**The work function and mean nearest-neighbour distance of sheets that contain tellurium**

Here we compare 6 sheets that contain tellurium. For each, the table gives the work function and mean nearest-neighbour distance. These were calculated with r2SCAN+D3(BJ), using the unnamed code.

| crystal | form | work function (eV) | mean nearest-neighbour distance (Å) |
|---|---|---|---|
| Sn2Te3Se | single layer | 5.3 | 2.840 |
| ZrHfTe2Se2 | 2 layers | 5.1 | 2.743 |
| Zr3TiTe8 | 3 layers | 5.0 | 2.843 |
| Hf3TiTe8 | 2 layers | 4.9 | 2.835 |
| Hf2Te3S | 2 layers | 4.8 | 2.699 |
| CuTe | single layer | 4.7 | 2.585 |

A larger work function usually means a larger mean nearest-neighbour distance in this table. The link is a tendency, not an exact one. Compare Sn2Te3Se with Zr3TiTe8. The work function of Sn2Te3Se is larger, 5.3 eV against 5.0 eV. But the mean nearest-neighbour distance of Sn2Te3Se is smaller, 2.840 Å against 2.843 Å. The largest mean nearest-neighbour distance in the table is that of Zr3TiTe8. The smallest is that of CuTe.